**Density of states near the Fermi level, change in volume per atom, distance to the site's neighbours and substitution energy for point defects in crystals that contain oxygen**

The following 11 point defects in crystals that contain oxygen are listed with their density of states near the Fermi level, change in volume per atom, distance to the site's neighbours and substitution energy, as calculated in the unnamed code with PBEsol.

```
crystal	crystal structure	defect	DOS within 0.4 eV of the Fermi level (states/eV per atom)	change in volume (%)	mean distance to neighbours (Å)	substitution energy (eV)
Ba2Nb5O9	P4/mmm	Sb-doped, cell of 32 atoms	0.23	3.6	2.2658	4.880
CaCu2O3	Pmmn	Cl-doped, cell of 48 atoms	0.27	2.4	2.1073	2.000
VO2	P4_2/mnm	Mo-doped, cell of 24 atoms	0.55	2.0	1.9473	1.498
SrCu2O3	Cmmm	Ag-doped, cell of 36 atoms	0.31	1.3	2.0838	1.267
GdO	zinc blende	La-doped, cell of 32 atoms	1.82	1.0	2.3923	0.203
CsO2	I4/mmm	N-doped, −2% biaxial strain in the (001) plane, cell of 24 atoms	1.27	0.9	1.1839	1.159
Pt2PbO4	P-1	Ag-doped, cell of 28 atoms	0.34	0.6	2.0825	1.073
SrCuO2	P4/mmm	N-doped, cell of 32 atoms	0.34	0.5	1.8719	4.388
BaRuO3	R-3m	F-doped, cell of 30 atoms	0.55	0.2	2.1852	-0.683
Nb2Cu3O8	P-1	Mo-doped, cell of 26 atoms	0.29	-0.8	1.9542	1.730
Rh2WO6	P4_2/mnm	Cr-doped, cell of 36 atoms	0.35	-1.5	1.9087	1.465
```

Density of states near the Fermi level ranges from 0.23 states/eV per atom for Sb-doped Ba2Nb5O9 to 1.82 states/eV per atom for La-doped GdO. As a tendency, density of states near the Fermi level is lower in crystals whose substitution energy is higher. Compare Mo-doped VO2 and Ag-doped Pt2PbO4: substitution energy 1.498 eV against 1.073 eV, density of states near the Fermi level 0.55 states/eV per atom against 0.34 states/eV per atom. Here the higher substitution energy comes with a density of states near the Fermi level that is higher.

Neutral defects only. The reference for exchanged atoms is the pure elements.